This table covers 7 crystals of space group I4/mcm that contain tellurium. Listed are lattice parameter a, density, band gap and formation energy, calculated at the r2SCAN level with VASP 6.6.1.

```
crystal    a (Å)  density (g/cm³)  band gap (eV)  formation energy (eV/atom)
InTe      8.6008            6.037          0.188                       -0.39
RbInTe2   8.9629            5.049          1.471                       -0.91
Tl4PbTe3  8.9607            8.747          0.458                       -0.41
AlInTe2   8.6166            5.262          0.159                       -0.47
GaCuTe2   7.7571            6.499          0.000                        0.13
InTlTe2   8.6583            6.990          0.919                       -0.49
GaAgTe2   8.0286            6.721          0.000                       -0.12
```

Values of lattice parameter a range from 7.7571 Å for GaCuTe2 to 8.9629 Å for RbInTe2. Lattice parameter a and band gap tend to rise together: where lattice parameter a is larger, band gap is usually larger. An exception: Tl4PbTe3 has a lattice parameter a of 8.9607 Å against 8.6583 Å for InTlTe2, so the larger value, but a band gap of 0.458 eV against 0.919 eV, which is smaller. A similar lattice parameter a does not mean a similar band gap: AlInTe2 and InTlTe2 have 8.6166 Å and 8.6583 Å, but 0.159 eV and 0.919 eV.